## Crystals that contain hafnium: maximum zone-centre phonon frequency without LO shift and Poisson's ratio

For 8 crystals that contain hafnium, the maximum zone-centre phonon frequency without LO shift and Poisson's ratio given below were obtained from PBE+D3(BJ) calculations carried out in VASP 6.6.1.

| crystal | structure | max. phonon at Γ, no LO shift (cm⁻¹) | Poisson's ratio |
|---|---|---|---|
| ZrHf2Se6 | P-31m | 231.07 | 0.2050 |
| ZrHfSe4 | P-3m1 | 258.69 | 0.2052 |
| HfSeS | P-3m1 | 318.51 | 0.2093 |
| HfTiSe3S | P3m1 | 324.14 | 0.2049 |
| Hf2SeS3 | P3m1 | 325.79 | 0.2111 |
| HfPtSe2S2 | Pm | 327.07 | 0.2505 |
| HfS2 | CdI2 type | 333.31 | 0.2110 |
| Hf3PtS8 | P2/m | 344.32 | 0.2571 |

A higher Poisson's ratio is, for most entries, accompanied by a higher maximum zone-centre phonon frequency without LO shift. One exception concerns ZrHfSe4 and HfTiSe3S. The Poisson's ratio is higher for ZrHfSe4 (0.2052) than for HfTiSe3S (0.2049), whereas the maximum zone-centre phonon frequency without LO shift is lower for ZrHfSe4 (258.69 cm⁻¹) than for HfTiSe3S (324.14 cm⁻¹).